Calculated density of states near the Fermi level and surface energy of films with (111) faces

We calculated the density of states near the Fermi level and surface energy of 13 films with (111) faces. The method was r2SCAN, and the program was VASP. The results are in the table.

| crystal | crystal structure | film | DOS within 0.2 eV of the Fermi level (states/eV per atom) | surface energy (J/m²) |
|---|---|---|---|---|
| V(111) | bcc | 3.4 Å | 0.9 | 2.72 |
| TiNi3(111) | Cu3Au type | 4.1 Å | 1.2 | 2.35 |
| Ni(111) | fcc | 4.1 Å | 1.2 | 2.13 |
| CoSi2(111) | fluorite | 9.2 Å | 0.7 | 1.74 |
| CdPt3(111) | Cu3Au type | 4.6 Å | 1.0 | 1.43 |
| Al2Cu(111) | antifluorite | 13.2 Å | 0.4 | 1.41 |
| IrSi2(111) | fluorite | 9.8 Å | 0.6 | 1.18 |
| TiAl3(111) | Cu3Au type | 11.4 Å | 0.3 | 1.09 |
| AgAu3(111) | Cu3Au type | 4.7 Å | 0.3 | 0.86 |
| AcH2(111) | fluorite | 10.1 Å | 0.2 | 0.62 |
| SrCa3(111) | Cu3Au type | 6.4 Å | 1.5 | 0.45 |
| Ba(111) | fcc | 7.1 Å | 2.1 | 0.31 |
| Rb2SbCl6(111) | Fm-3m | 5.8 Å | 0.4 | 0.08 |

Surface energy and density of states near the Fermi level showed no clear relation in this table. The density of states near the Fermi level ranged from 0.2 states/eV per atom for AcH2(111) to 2.1 states/eV per atom for Ba(111).